## Calculated maximum shift of a host atom and defect formation energy for gallium vacancies

UPET 0.3.1 calculations at the PET-OMat-S+D3(BJ) level gave the maximum shift of a host atom and defect formation energy of the 15 gallium vacancies listed here.

```
crystal,crystal structure,defect,max. shift of a host atom (Å),defect formation energy (eV)
Ga4TeSe2S,P3m1,"Ga vacancy (site 3 of 4), cell of 31 atoms",1.57,1.2
Ga7InSe8,Cm,"Ga vacancy (site 4 of 7), cell of 31 atoms",1.29,2.2
Ga3InTe4,P3m1,"Ga vacancy (site 2 of 3), cell of 31 atoms",1.27,1.8
Ga2In2TeSe3,P3m1,"Ga vacancy (site 2 of 2), −3% biaxial strain in the (0001) plane, cell of 31 atoms",1.24,1.9
GaInSe2,R3m,"Ga vacancy, cell of 27 atoms",1.23,1.6
GaSe,P6_3mc,"Ga vacancy (site 3 of 4), cell of 47 atoms",1.23,2.5
Ga3InSe4,P3m1,"Ga vacancy (site 3 of 3), cell of 31 atoms",0.86,2.3
GaTlGe2Te2,R3m,"Ga vacancy, cell of 23 atoms",0.75,2.0
GaIn2N3,P3m1,"Ga vacancy (site 1 of 2), cell of 35 atoms",0.62,6.4
AlGaIn2N4,I-42m,"Ga vacancy, cell of 31 atoms",0.33,7.0
GaInN2,Cm,"Ga vacancy (site 2 of 3), cell of 35 atoms",0.30,7.3
GaInO3,R-3,"Ga vacancy, cell of 39 atoms",0.27,9.5
GaP,zinc blende,"Ga vacancy, cell of 31 atoms",0.24,4.4
AlGaInN3,P3m1,"Ga vacancy, −1.5% biaxial strain in the (0001) plane, cell of 23 atoms",0.21,7.0
Ga3AlN4,Cm,"Ga vacancy (site 3 of 6), cell of 31 atoms",0.19,7.6
```

The Ga vacancy in Ga4TeSe2S has the largest maximum shift of a host atom in the table (1.57 Å), and the Ga vacancy in Ga3AlN4 has the smallest (0.19 Å). Defect formation energy and maximum shift of a host atom mostly move in opposite directions here. One exception: the Ga vacancy in Ga7InSe8 has a higher defect formation energy than the Ga vacancy in GaInSe2 (2.2 eV against 1.6 eV), while its maximum shift of a host atom is larger (1.29 Å against 1.23 Å). Mean maximum shift of a host atom: 1.24 Å for the 6 crystals that contain selenium, 0.46 Å for the rest. Each defect is neutral, and its energy assumes that atoms are exchanged with the pure elements.